### Computed work function and mean nearest-neighbour distance of selected films that contain niobium

This entry collects calculated values of the work function and mean nearest-neighbour distance for 12 films that contain niobium. All calculations were carried out in VASP 6.6.1 at the PBEsol level.

| crystal | crystal structure | film | work function (eV) | mean nearest-neighbour distance (Å) |
|---|---|---|---|---|
| NbPd3(100) | I4/mmm | 5.8 Å | 4.66 | 2.6789 |
| TiNbO4(010) | Cmmm | 6.8 Å | 4.19 | 1.9088 |
| NbAs(100) | I4_1md | 8.6 Å | 4.67 | 2.5564 |
| TiNbCN(11-20) | R3m | 7.6 Å | 3.57 | 2.0610 |
| NbCoSn(110) | half-Heusler | 4.2 Å | 4.42 | 2.3801 |
| TaNb3As2P2(010) | Cm | 5.1 Å | 4.57 | 2.4680 |
| TaNbC(11-20) | P3m1 | 4.7 Å | 3.58 | 2.0926 |
| ScNbGa2Sb2(010) | Amm2 | 5.9 Å | 4.15 | 2.7873 |
| NbVO4(100) | P-42_1m | 4.7 Å | 5.04 | 1.8541 |
| TaNbAsP(100) | Imm2 | 10.1 Å | 4.74 | 2.4867 |
| NbAlRu2(110) | Heusler | 4.3 Å | 4.63 | 2.5148 |
| Ta2NbRu3(110) | P4/mmm | 6.4 Å | 4.62 | 2.6323 |

With 5.04 eV, NbVO4(100) shows the largest work function of the set, while TiNbCN(11-20), with 3.57 eV, shows the smallest. The values of the mean nearest-neighbour distance and of the work function appear largely unrelated in the present selection.